# Computed maximum atomic spin moment and band gap of crystals that contain sulfur

For 8 crystals that contain sulfur, the maximum atomic spin moment and band gap were computed with r2SCAN+rVV10 in the unnamed code. The table shows them. The structures used here were relaxed beforehand with PBEsol.

```
crystal	max. spin moment of an atom (μB)	band gap (eV)
Mg2MnS3 (I-4m2)	4.04	2.86
MnZn2S3 (I-4m2)	3.99	2.65
MnCd2S3 (I-4m2)	4.05	1.65
Ba2CrHgS4 (P4/mmm)	3.10	0.70
MnHg2S3 (I-4m2)	4.03	0.52
Ti2MnSe2S2 (C2/m)	3.78	0.00
TiCr2S4 (C2/m)	2.68	0.00
CaFeSO (P6_3mc)	3.09	0.00
```

The band gap decreases step by step along MnZn2S3 2.65 eV, MnCd2S3 1.65 eV, MnHg2S3 0.52 eV, where only one element moves down a group. In most cases, the crystal with the larger band gap also has the larger maximum atomic spin moment.

Compare Mg2MnS3 with MnCd2S3: band gap 2.86 eV against 1.65 eV, maximum atomic spin moment 4.04 μB against 4.05 μB. The band gap of Mg2MnS3 is larger, and still its maximum atomic spin moment is smaller. Of the crystals, 5 contain manganese. Their mean band gap is 1.54 eV, that of the others 0.23 eV.